Change in volume per atom, distance to the site's neighbours and substitution energy for point defects in crystals that contain tungsten, as calculated

The following table holds 9 point defects in crystals that contain tungsten. For each of them the change in volume per atom, distance to the site's neighbours and substitution energy were calculated with PET-MAD-S 1.6, and the program used was UPET.

```
crystal   crystal structure                                                             defect  change in volume (%)  mean distance to neighbours (Å)  substitution energy (eV)
WSiGe                  Amm2                                         In-doped, cell of 24 atoms                   2.0                             2.77                     1.129
W4Mo                   R-3m                                         Nb-doped, cell of 35 atoms                   0.4                             2.76                    -0.155
Al5AuW2              P4/mmm                                         Zn-doped, cell of 32 atoms                  -1.0                             2.72                    -1.360
WMoSi3Ge               P4mm                                         Ga-doped, cell of 24 atoms                   0.7                             2.67                     0.308
WSi2                 I4/mmm  Ti-doped, +2% biaxial strain in the (001) plane, cell of 27 atoms                   0.1                             2.63                    -0.405
Nb4WCN4                P3m1                                          P-doped, cell of 40 atoms                   2.1                             2.35                     1.036
WN                  WC type                                          Y-doped, cell of 36 atoms                   2.2                             2.33                    -2.916
WSi2C3                 P3m1                                         As-doped, cell of 48 atoms                   2.8                             2.18                     2.896
WO3                    Im-3                                         Ta-doped, cell of 32 atoms                   4.5                             1.95                    -0.889
```

The distance to the site's neighbours is largest for In-doped WSiGe, at 2.77 Å, and smallest for Ta-doped WO3, at 1.95 Å. Crystals with a larger change in volume per atom mostly have a smaller distance to the site's neighbours. One exception: In-doped WSiGe has a larger change in volume per atom than Ti-doped WSi2 (2.0 % against 0.1 %), while its distance to the site's neighbours is larger (2.77 Å against 2.63 Å). The energies below are for neutral defects, with atoms exchanged with the pure elements.